We calculated the maximum gap near the Fermi level and maximum atomic spin moment of 8 point defects in crystals that contain nitrogen with PBE+D3(BJ) in GPAW 26.7.0 and list the results below. Geometries come from a separate, earlier relaxation with PBEsol.

```
crystal	crystal structure	defect	max. gap near the Fermi level (eV)	max. spin moment of an atom (μB)
Li4NF	I4_1/a	N vacancy, cell of 23 atoms	0.617	0.021
Ge3N4	Fd-3m	16.7% In	1.343	0.076
Ge2SiN4	I-42d	25% In	1.598	0.076
Si3N4	I-43d	N vacancy, cell of 27 atoms	1.882	0.100
BN	Cmc2_1	Si-doped, +1.6% biaxial strain in the (11-20) plane, cell of 32 atoms	2.858	0.196
AlN	wurtzite	Al vacancy, cell of 35 atoms	3.274	0.219
Si2GeN4	Pm	C-doped, cell of 28 atoms	2.485	0.233
SiGeN2O	Cm	P-doped, cell of 30 atoms	1.835	0.286
```

Ordered by maximum gap near the Fermi level, the crystals fall roughly into the same order of maximum atomic spin moment. Si-doped BN is an exception: its maximum gap near the Fermi level is larger than that of P-doped SiGeN2O (2.858 eV against 1.835 eV), yet its maximum atomic spin moment is smaller (0.196 μB against 0.286 μB). At the top of the maximum atomic spin moment scale stands P-doped SiGeN2O with 0.286 μB, at the bottom the N vacancy in Li4NF with 0.021 μB.